Computed surface energy, minimum direct gap, electron affinity and ionisation energy of selected films that contain yttrium

The table below gives the surface energy, minimum direct gap, electron affinity and ionisation energy of 10 films that contain yttrium, calculated with r2SCAN in GPAW.

```
crystal          crystal structure    film  surface energy (J/m²)  minimum direct gap (eV)  electron affinity (eV)  ionisation energy (eV)
Y2Si2O7(010)                P2_1/c  16.2 Å                    1.2                     4.82                     1.9                     6.7
YAlO3(11-20)                  R-3c   5.3 Å                    1.4                     4.65                     1.9                     6.6
YAsO4(001)                  I4_1/a  11.1 Å                    0.9                     4.65                     3.1                     7.7
RbYS2(11-20)                  R-3m   4.1 Å                    0.5                     3.49                     1.9                     5.4
Y2O3(010)                     Pccn   6.1 Å                    1.1                     3.21                     2.7                     6.0
Ba2YNbO6(110)                Fm-3m  12.0 Å                    1.4                     2.92                     2.5                     5.4
KYS2(11-20)                   R-3m   8.1 Å                    0.7                     2.90                     2.0                     4.9
Ba2YTaO6(110)                Fm-3m   6.0 Å                    1.4                     2.63                     2.5                     5.2
YTlS2(11-20)                  R-3m   7.9 Å                    0.7                     2.54                     2.8                     4.9
YSc2AlInN5(010)               Imm2   9.2 Å                    1.0                     1.36                     2.6                     3.9
```

Crystals with a higher ionisation energy tend to have a larger minimum direct gap as well. The trend does not hold for YAsO4(001) and Y2Si2O7(010). Although YAsO4(001) has a higher ionisation energy (7.7 eV versus 6.7 eV), its minimum direct gap is smaller, at 4.65 eV compared with 4.82 eV.